# Crystals of space group P3m1: Debye temperature and elastic constant C11

The table below lists the calculated Debye temperature and elastic constant C11 of 10 crystals of space group P3m1. All values were obtained with PBEsol in the unnamed code.

| crystal | elastic Debye temperature (K) | C11 (GPa) |
|---|---|---|
| Hg4TeSe3 | 139.1 | 67 |
| Hg2SeS | 153.7 | 76 |
| Zn2Cd4SeS5 | 237.9 | 92 |
| Mg2Zn2SeS3 | 312.7 | 98 |
| AlIn5As3N3 | 282.7 | 127 |
| Si3Sn | 390.9 | 128 |
| TiCuAg2 | 254.1 | 164 |
| CoNi2W2Si4 | 409.3 | 275 |
| YSc3Al4In4N12 | 653.8 | 381 |
| NiCuRu2 | 445.9 | 426 |

At the upper end of the Debye temperature column stands YSc3Al4In4N12 with 653.8 K. At the lower end stands Hg4TeSe3 with 139.1 K. The elastic constant C11 and the Debye temperature tend to rise together: a higher elastic constant C11 usually comes with a higher Debye temperature.

Not every pair follows the rule. For TiCuAg2 the elastic constant C11 is 164 GPa and for Mg2Zn2SeS3 it is 98 GPa, yet the Debye temperature of TiCuAg2 (254.1 K) is lower than that of Mg2Zn2SeS3 (312.7 K). If the table is split into the 4 crystals that contain selenium and the remainder, the mean Debye temperature is 210.8 K in the first group and 406.1 K in the second.